### Calculated values of maximum gap near the Fermi level, change in volume per atom, substitution energy and distance to the site's neighbours for selenium-doped crystals

The table lists the maximum gap near the Fermi level, change in volume per atom, substitution energy and distance to the site's neighbours of 7 selenium-doped crystals, calculated with PBEsol in Quantum ESPRESSO.

```
crystal  crystal structure                                                                defect  max. gap near the Fermi level (eV)  change in volume (%)  substitution energy (eV)  mean distance to neighbours (Å)
KCl              rock salt                                            Se-doped, cell of 32 atoms                                 3.8                 1.414                     3.619                             3.21
Cs2IF               P4/mbm                                            Se-doped, cell of 32 atoms                                 2.3                -1.113                     2.365                             4.02
Rb2Te         antifluorite                                            Se-doped, cell of 24 atoms                                 1.9                -2.093                    -0.149                             3.53
Al2AsP                 R3m  Se-doped, +1.5% biaxial strain in the (0001) plane, cell of 28 atoms                                 1.3                -0.339                     0.238                             2.54
NaAgCl2             P4/mmm                                            Se-doped, cell of 32 atoms                                 1.2                 1.633                     1.749                             2.67
Ga6AsP5               P3m1                                            Se-doped, cell of 36 atoms                                 0.9                 1.456                     0.703                             2.53
Tl3AsS3                R3m                                            Se-doped, cell of 28 atoms                                 0.4                -0.706                     1.324                             2.26
```

On the whole, the maximum gap near the Fermi level and the distance to the site's neighbours rose together: crystals whose maximum gap near the Fermi level was larger mostly also had a larger distance to the site's neighbours. For Se-doped KCl and Se-doped Cs2IF, the relation was reversed: Se-doped KCl had the larger maximum gap near the Fermi level (3.8 eV, compared with 2.3 eV), yet its distance to the site's neighbours (3.21 Å) was smaller than that of Se-doped Cs2IF (4.02 Å). The distance to the site's neighbours was largest for Se-doped Cs2IF (4.02 Å) and smallest for Se-doped Tl3AsS3 (2.26 Å).

Defect energies were calculated for neutral defects, with atoms exchanged with the pure elements.